Defect formation energy and maximum atomic spin moment across point defects in crystals that contain chromium

This table covers 16 point defects in crystals that contain chromium. Its columns give the defect formation energy and maximum atomic spin moment, computed with PBEsol using GPAW.

| crystal | crystal structure | defect | defect formation energy (eV) | max. spin moment of an atom (μB) |
|---|---|---|---|---|
| MnCr2S4 | spinel | S interstitial, cell of 29 atoms | 1.508 | 3.8 |
| CrFeO3 | R32 | Cr vacancy, cell of 39 atoms | 3.358 | 3.5 |
| CaCrF4 | I4/mcm | Cr vacancy, cell of 23 atoms | 0.621 | 3.4 |
| CrF3 | R-3c | F vacancy, cell of 31 atoms | 1.219 | 3.0 |
| CrClO | – | Cl vacancy, sheet, cell of 23 atoms | 2.765 | 3.0 |
| Na3Cr3GeO8 | P2/m | H interstitial, cell of 31 atoms | 1.448 | 3.0 |
| VCr2O4 | spinel | O vacancy, cell of 27 atoms | 4.980 | 2.9 |
| CrSiTe3 | – | Cr-on-Si antisite, sheet, cell of 30 atoms | 1.348 | 2.8 |
| Cr2CdSe4 | spinel | Cr vacancy, cell of 27 atoms | 2.834 | 2.8 |
| ZnCr2O4 | spinel | O vacancy, cell of 27 atoms | 4.781 | 2.7 |
| HfCrCuSe4 | P2/m | Cu-on-Cr antisite, cell of 28 atoms | 1.216 | 2.7 |
| CrCoS2Br2 | – | Co vacancy, sheet, cell of 35 atoms | 1.909 | 2.6 |
| Cr2CoO4 | spinel | Co vacancy, cell of 27 atoms | -0.152 | 2.6 |
| Cr2Se3 | R-3 | O interstitial, cell of 31 atoms | -0.439 | 2.5 |
| MnCrO4 | Cmmm | Mn vacancy, cell of 23 atoms | 6.207 | 2.4 |
| CrB2 | P6/mmm | B vacancy, cell of 23 atoms | 0.059 | 0.6 |

The S interstitial in MnCr2S4 has the largest maximum atomic spin moment here, 3.8 μB. The B vacancy in CrB2 has the smallest, 0.6 μB. Put the defect formation energy next to the maximum atomic spin moment. No clear pattern shows up in this set. The defects here are neutral. Their energies are for atoms exchanged with the pure elements.